VASP calculations at the PBEsol level were carried out for 9 crystals of four elements, and the resulting minimum optical phonon frequency and density of states near the Fermi level are tabulated below.

```
crystal	min. optical phonon at Γ (cm⁻¹)	DOS within 0.2 eV of the Fermi level (states/eV per atom)
AlCoNiRu (F-43m)	208.07	1.02
NiRuWMo (Pmm2)	74.70	0.94
Hg4TeSe2S (P4/mmm)	24.70	0.52
SrCuPdGe2 (I-4m2)	40.92	0.47
Nb2VCN2 (P-6m2)	164.15	0.42
TiRuSb2O6 (C2/m)	-402.56	0.34
CdSnAsP (R3m)	41.18	0.24
Ta2MoCN2 (Amm2)	181.07	0.18
Ta2WCN2 (P3m1)	130.31	0.11
```

The highest minimum optical phonon frequency in the table is found for AlCoNiRu (208.07 cm⁻¹), the lowest for TiRuSb2O6 (-402.56 cm⁻¹). The values in the table give no indication of a clear link between the density of states near the Fermi level and the minimum optical phonon frequency. For the 3 crystals that contain carbon, the minimum optical phonon frequency averages 158.51 cm⁻¹, whereas the remaining crystals average -2.17 cm⁻¹. Where a phonon frequency is shown as negative, an imaginary frequency is meant. A structure with an imaginary frequency is not stable in the form in which it was calculated.